**Calculated surface energy and mean nearest-neighbour distance of films that contain aluminium**

I used SevenNet 0.13.0 with SevenNet-0 to calculate the surface energy and mean nearest-neighbour distance of 11 films that contain aluminium, and the table lists the results.

| crystal | crystal structure | film | surface energy (J/m²) | mean nearest-neighbour distance (Å) |
|---|---|---|---|---|
| AlP(11-20) | NiAs type | 7.2 Å | 0.269 | 2.4691 |
| Al3Ni(11-20) | R-3m | 7.0 Å | 1.137 | 2.4869 |
| Sc2AlN3(10-10) | P-3m1 | 8.1 Å | 2.516 | 2.0167 |
| AlCuTe2(110) | I-42d | 6.5 Å | 0.228 | 2.5654 |
| Al2Ga3Sb4As(010) | Cm | 8.6 Å | 0.408 | 2.5820 |
| VMnAlB2(010) | Amm2 | 7.3 Å | 2.608 | 2.0192 |
| Ti3TaAl6Ni2(100) | P2/m | 20.2 Å | 1.426 | 2.5664 |
| AlInBiSb(11-20) | R3m | 9.2 Å | 0.348 | 2.7378 |
| AlFeCo2(110) | Heusler | 8.0 Å | 2.260 | 2.4265 |
| Al3Ni2(10-10) | P-3m1 | 10.5 Å | 1.650 | 2.3883 |
| AlAs(110) | zinc blende | 12.1 Å | 0.588 | 2.4539 |

As a tendency, the surface energy and the mean nearest-neighbour distance run in opposite directions: the crystals whose surface energy is higher mostly have a mean nearest-neighbour distance that is smaller. Ti3TaAl6Ni2(100) does not fit this tendency: its surface energy is higher than that of AlP(11-20) (1.426 J/m² against 0.269 J/m²), yet its mean nearest-neighbour distance is larger (2.5664 Å against 2.4691 Å).